Below are calculated band gap, mean nearest-neighbour distance and ionisation energy for 9 films that contain arsenic. The values come from PBE calculations run in GPAW 26.7.0.

```
crystal	crystal structure	film	band gap (eV)	mean nearest-neighbour distance (Å)	ionisation energy (eV)
AlAs(11-20)	wurtzite	6.1 Å	1.008	2.455	5.4
BaGa2As2(010)	P2_1/c	5.1 Å	0.731	2.596	3.4
Ga3Sb2As(100)	Imm2	4.3 Å	1.093	2.523	5.0
Ga5SbAs4(010)	Cm	6.2 Å	0.307	2.507	4.9
AlGa3Bi2As2(010)	Cm	8.6 Å	0.759	2.559	4.6
Al4SbAsP2(010)	Cm	6.1 Å	0.211	2.414	5.3
Ga2AsP(100)	Pmn2_1	7.9 Å	1.212	2.404	5.2
Ga2SbAs(11-20)	R3m	6.3 Å	0.183	2.539	4.8
BeGeAsP(11-20)	R3m	7.6 Å	0.352	2.234	5.1
```

Where the mean nearest-neighbour distance is larger, the ionisation energy is usually lower. AlAs(11-20) has a larger mean nearest-neighbour distance than BeGeAsP(11-20), 2.455 Å against 2.234 Å, but a higher ionisation energy, 5.4 eV against 5.1 eV. This runs against the trend.